Single layers: calculated in-plane Young's modulus and effective electron mass

Each row of the table below is one of 11 single layers. The columns give the in-plane Young's modulus and effective electron mass, which we calculated with PBEsol in Quantum ESPRESSO.

```
crystal  in-plane Young's modulus (N/m)  electron mass (mₑ)
Sb2Te3                               59               0.091
PbSe                                 53               0.111
InS                                  56               0.235
PtSe2                                69               0.272
WS2                                 148               0.301
HfSe2                                70               0.308
SnO2                                123               0.352
HfS2                                 81               0.404
AlN                                 112               0.498
InBCO                               181               0.502
MoTe2                                87               0.574
```

Looking down the effective electron mass column, we found the largest value for MoTe2 (0.574 mₑ) and the smallest for Sb2Te3 (0.091 mₑ). When we sorted the crystals by effective electron mass, the in-plane Young's modulus mostly rose along with it: where the effective electron mass was larger, the in-plane Young's modulus was usually higher too.

The trend breaks for HfS2 and WS2. Although the effective electron mass of HfS2 is larger (0.404 mₑ, compared with 0.301 mₑ for WS2), the in-plane Young's modulus of HfS2 is lower (81 N/m, compared with 148 N/m). The mean effective electron mass was 0.230 mₑ for the 3 crystals that contain selenium and 0.370 mₑ for all the others. Two crystals with nearly equal effective electron mass were AlN and InBCO (0.498 mₑ and 0.502 mₑ). Even so, the in-plane Young's modulus of AlN was 112 N/m and that of InBCO was 181 N/m.